This table covers 8 crystals that contain vanadium. Its columns give the density of states near the Fermi level and degree of spin polarisation near the Fermi level, computed with PBE+D3(BJ) using VASP. The mean atomic mass is given by the composition. The calculations do not produce it.

```json
[
  {"crystal": "VAgP2Se6", "structure": "C2", "mean atomic mass (u)": 69.5, "DOS within 0.2 eV of the Fermi level (states/eV per atom)": 0.47, "degree of spin polarisation (%)": 99.81},
  {"crystal": "ZrVSe2S2", "structure": "Pm", "mean atomic mass (u)": 60.7, "DOS within 0.2 eV of the Fermi level (states/eV per atom)": 0.48, "degree of spin polarisation (%)": 73.19},
  {"crystal": "VSbCl8", "structure": "Cmmm", "mean atomic mass (u)": 45.6, "DOS within 0.2 eV of the Fermi level (states/eV per atom)": 0.43, "degree of spin polarisation (%)": 46.35},
  {"crystal": "HfTaVSe6", "structure": "R3", "mean atomic mass (u)": 98.2, "DOS within 0.2 eV of the Fermi level (states/eV per atom)": 0.47, "degree of spin polarisation (%)": 41.58},
  {"crystal": "VPBr", "structure": "P6_3mc", "mean atomic mass (u)": 53.9, "DOS within 0.2 eV of the Fermi level (states/eV per atom)": 0.85, "degree of spin polarisation (%)": 26.16},
  {"crystal": "YVTe2Se2", "structure": "P-6m2", "mean atomic mass (u)": 92.2, "DOS within 0.2 eV of the Fermi level (states/eV per atom)": 0.71, "degree of spin polarisation (%)": 19.01},
  {"crystal": "VAsCl", "structure": "P3m1", "mean atomic mass (u)": 53.8, "DOS within 0.2 eV of the Fermi level (states/eV per atom)": 0.71, "degree of spin polarisation (%)": 12.47},
  {"crystal": "VPSe4", "structure": "P-6m2", "mean atomic mass (u)": 66.3, "DOS within 0.2 eV of the Fermi level (states/eV per atom)": 0.32, "degree of spin polarisation (%)": 9.18}
]
```

In the table, VAgP2Se6 has the highest degree of spin polarisation near the Fermi level. That value is 99.81 %. At the other end sits VPSe4, with 9.18 %. Now compare the density of states near the Fermi level with the degree of spin polarisation near the Fermi level. In this table there is no clear relation between them.

We should keep in mind that not all of these crystals may be makeable. Calculations of this kind cannot show that. Some exist only on paper.